Crystals of space group P2/m that contain nitrogen: mean nearest-neighbour distance, formation energy and lattice parameter b

For 8 crystals of space group P2/m that contain nitrogen, the table gives the mean nearest-neighbour distance, formation energy and lattice parameter b as obtained from SevenNet-0 calculations carried out with SevenNet. Unlike the other columns, the mean atomic mass needs no calculation. It is fixed by the formula alone.

```
crystal     mean nearest-neighbour distance (Å)  formation energy (eV/atom)   b (Å)  mean atomic mass (u)
HfTiTa2N4                                2.1773                     −1.4030  3.0868                  80.5
ZrHfCN                                   2.3082                     −1.4029  3.2770                  73.9
WMo7N8                                   2.1689                     −0.4468  2.8682                  60.5
HfTiNb2N4                                2.1799                     −1.3907  3.1095                  58.5
Y4N3F3                                   2.2807                     −2.4305  3.7043                  45.5
ScGa2InN4                                2.1980                     −0.4202  3.1654                  44.4
ScAlGaInN4                               2.1631                     −0.6787  3.1076                  39.1
Sc2AlGaN4                                2.1155                     −1.2645  3.0685                  30.3
```

The lattice parameter b ranges from 2.8682 Å for WMo7N8 to 3.7043 Å for Y4N3F3. As a rule, though not always, a crystal with a larger lattice parameter b also has a larger mean nearest-neighbour distance. Y4N3F3 and ZrHfCN show that the rule can fail. The lattice parameter b is larger for Y4N3F3 (3.7043 Å) than for ZrHfCN (3.2770 Å), whereas the mean nearest-neighbour distance is smaller for Y4N3F3 (2.2807 Å) than for ZrHfCN (2.3082 Å).